### Computed minimum direct gaps across crystals of space group R-3

This table brings together the minimum direct gaps of 8 crystals of space group R-3. The numbers come from calculations with HSE06 in the unnamed code. Structural relaxation was done in a separate step with PBE, ahead of these calculations. The column with the mean atomic mass needs no calculation, since it follows from the chemical formula.

| crystal | mean atomic mass (u) | minimum direct gap (eV) |
|---|---|---|
| MoGeH2O6 | 27 | 2.913 |
| Sc4Ti3O12 | 27 | 4.204 |
| Lu4Ti3O12 | 54 | 4.237 |
| MgSnO3 | 38 | 4.361 |
| KSbO3 | 42 | 4.406 |
| Sc3InO6 | 35 | 5.490 |
| MgGeO3 | 29 | 5.548 |
| Sc3GaO6 | 30 | 6.227 |

- Across this set, knowing the minimum direct gap of a crystal says little about its mean atomic mass.
- The 3 crystals that contain scandium have a mean minimum direct gap of 5.307 eV, compared with 4.293 eV for the rest.
- Sc3GaO6 stands out with the largest minimum direct gap in the table (6.227 eV), and MoGeH2O6 has the smallest minimum direct gap (2.913 eV).